# Table of gap between filled and empty levels, defect formation energy and maximum shift of a host atom for oxygen vacancies in crystals that contain oxygen

Here 11 oxygen vacancies in crystals that contain oxygen are listed with gap between filled and empty levels, defect formation energy and maximum shift of a host atom. These values were calculated in the unnamed code with r2SCAN.

```
crystal,crystal structure,defect,gap between filled and empty levels (eV),defect formation energy (eV),max. shift of a host atom (Å)
SnSiO4,P-42_1m,"O vacancy (next to 2 Si and 1 Sn), cell of 23 atoms",2.39,4.633,0.57
LaYO3,R32,"O vacancy (site 1 of 2), cell of 39 atoms",0.99,7.023,0.06
GaInO3,C2/m,"O vacancy (site 1 of 3), cell of 29 atoms",2.13,4.345,0.24
Ca3SiO5,R3m,"O vacancy (site 2 of 9), cell of 26 atoms",2.77,6.179,0.36
Nb2O5,–,"O vacancy (site 4 of 5), sheet, cell of 27 atoms",0.04,5.154,0.29
Mg2ZnO3,P-3m1,"O vacancy (next to 3 Mg and 3 Zn), cell of 23 atoms",2.41,5.793,0.14
ScV2AgO7,C2,"O vacancy (site 3 of 4), cell of 32 atoms",0.34,4.429,0.98
YAlO3,Pnma,"O vacancy (4-fold site), cell of 39 atoms",2.98,7.082,0.04
HfGeO4,P6_3mc,"O vacancy (site 2 of 2), cell of 35 atoms",4.23,4.425,0.44
Zr3GeO8,I-42m,"O vacancy (3-fold site), cell of 47 atoms",1.49,6.419,0.14
Mg2V2O7,C2/m,"O vacancy (4-fold site), cell of 32 atoms",0.32,4.360,0.62
```

Crystals with a higher defect formation energy mostly have a smaller maximum shift of a host atom. The rule has exceptions. One exception is the O vacancy in SnSiO4. Its defect formation energy of 4.633 eV exceeds the 4.345 eV of the O vacancy in GaInO3. Its maximum shift of a host atom, 0.57 Å, is nevertheless larger than the 0.24 Å of the O vacancy in GaInO3. The maximum shift of a host atom ranges from 0.04 Å for the O vacancy in YAlO3 to 0.98 Å for the O vacancy in ScV2AgO7.